## Crystals of space group Imm2: shear modulus, minimum optical phonon frequency and formation energy

We calculated the shear modulus, minimum optical phonon frequency and formation energy of 10 crystals of space group Imm2 with LDA, using GPAW 26.7.0, and collect the values below. No calculation was needed for the mean atomic mass, which follows from the formula.

| crystal | mean atomic mass (u) | shear modulus (GPa) | min. optical phonon at Γ (cm⁻¹) | formation energy (eV/atom) |
|---|---|---|---|---|
| TaNbP2 | 84.0 | 122.16 | 165.6 | -1.091 |
| MgZn2Se3 | 65.3 | 24.17 | 66.7 | -0.848 |
| In3AsP2 | 80.2 | 32.53 | 57.5 | -0.221 |
| Al3AsP2 | 36.3 | 45.18 | 107.5 | -0.560 |
| TaNbAs2 | 105.9 | 100.74 | 135.7 | -0.700 |
| AlCuPt | 95.2 | 67.57 | 124.8 | -0.609 |
| AlNiCu | 49.7 | 56.15 | 186.1 | -0.372 |
| Si2Ge3Sn | 65.5 | 49.16 | 62.7 | 0.043 |
| In3Sb2P | 103.2 | 25.63 | 41.0 | -0.117 |
| Nb2AsP | 72.9 | 111.99 | 162.3 | -0.946 |

The minimum optical phonon frequency and the shear modulus tend to move together. Where the minimum optical phonon frequency is higher, the shear modulus is mostly higher too. An exception appears between MgZn2Se3 (minimum optical phonon frequency 66.7 cm⁻¹, shear modulus 24.17 GPa) and In3AsP2 (minimum optical phonon frequency 57.5 cm⁻¹, shear modulus 32.53 GPa). The minimum optical phonon frequency is higher for MgZn2Se3, but its shear modulus is lower. Another exception appears for AlNiCu and TaNbAs2. The minimum optical phonon frequency of AlNiCu is higher (186.1 cm⁻¹ against 135.7 cm⁻¹), while its shear modulus of 56.15 GPa is lower than the 100.74 GPa of TaNbAs2. Among the 3 crystals that contain niobium, the shear modulus averages 111.63 GPa. Outside this group the average is 42.91 GPa. At the top of the shear modulus range stands TaNbP2 with 122.16 GPa. At the bottom stands MgZn2Se3 with 24.17 GPa.